### Calculated degree of spin polarisation near the Fermi level, maximum atomic spin moment, density of states near the Fermi level and lattice parameter a of crystals of the Cu3Au type

We calculated the degree of spin polarisation near the Fermi level, maximum atomic spin moment, density of states near the Fermi level and lattice parameter a of 7 crystals of the Cu3Au type with PW91, using SIESTA, and collect the results in the table below.

```
crystal  degree of spin polarisation (%)  max. spin moment of an atom (μB)  DOS within 0.2 eV of the Fermi level (states/eV per atom)  a (Å)
MnPt3                               17.6                              3.85                                                       0.81   3.93
MnPd3                               17.1                              3.97                                                       0.92   3.93
FePt3                               31.9                              3.31                                                       0.99   3.92
MnZn3                               30.4                              2.88                                                       0.54   3.76
Mn3Si                               49.0                              1.74                                                       1.08   3.60
MnNi3                                1.7                              3.23                                                       0.92   3.56
FeCo3                               70.0                              2.68                                                       1.01   3.55
```

In general, the lattice parameter a increases with the maximum atomic spin moment, so that a larger maximum atomic spin moment mostly goes along with a larger lattice parameter a. For MnNi3 and MnZn3 the trend is reversed: MnNi3 has the larger maximum atomic spin moment of the two (3.23 μB against 2.88 μB), while its lattice parameter a is smaller (3.56 Å against 3.76 Å).